Each row gives maximum gap near the Fermi level and maximum atomic spin moment for one of 8 point defects in crystals that contain oxygen. The numbers were calculated with HSE06+D3(BJ)-ATM, using the unnamed code. Structure relaxation was done separately, with r2SCAN.

```json
[
  {"crystal": "MgZn5O6", "crystal structure": "Cm", "defect": "Ag-doped, cell of 36 atoms", "max. gap near the Fermi level (eV)": 1.5, "max. spin moment of an atom (μB)": 0.36},
  {"crystal": "YNbO4", "crystal structure": "C2/c", "defect": "Y vacancy, cell of 23 atoms", "max. gap near the Fermi level (eV)": 2.3, "max. spin moment of an atom (μB)": 0.64},
  {"crystal": "Ba2CaMoO6", "crystal structure": "I4/m", "defect": "La-doped, cell of 30 atoms", "max. gap near the Fermi level (eV)": 2.5, "max. spin moment of an atom (μB)": 0.48},
  {"crystal": "MgZnGe4O10", "crystal structure": "Amm2", "defect": "Zn-on-Ge antisite (site 2 of 2), cell of 48 atoms", "max. gap near the Fermi level (eV)": 2.9, "max. spin moment of an atom (μB)": 0.39},
  {"crystal": "MgZnO2", "crystal structure": "P3m1", "defect": "Zn vacancy (site 1 of 3), cell of 47 atoms", "max. gap near the Fermi level (eV)": 3.7, "max. spin moment of an atom (μB)": 0.22},
  {"crystal": "K6Si2O7", "crystal structure": "P2_1/c", "defect": "H interstitial, cell of 31 atoms", "max. gap near the Fermi level (eV)": 3.8, "max. spin moment of an atom (μB)": 0.07},
  {"crystal": "YScSiO5", "crystal structure": "C2", "defect": "Y interstitial, cell of 33 atoms", "max. gap near the Fermi level (eV)": 4.6, "max. spin moment of an atom (μB)": 0.43},
  {"crystal": "YAlO3", "crystal structure": "Pnma", "defect": "Al vacancy, cell of 39 atoms", "max. gap near the Fermi level (eV)": 5.9, "max. spin moment of an atom (μB)": 0.56}
]
```

- The maximum gap near the Fermi level ranges from 1.5 eV for Ag-doped MgZn5O6 to 5.9 eV for the Al vacancy in YAlO3.
- Sorting by maximum gap near the Fermi level does not bring any clear order into the maximum atomic spin moment.
- 3 crystals in the table contain yttrium. Their mean maximum gap near the Fermi level is 4.3 eV, compared with 2.9 eV for the remaining ones.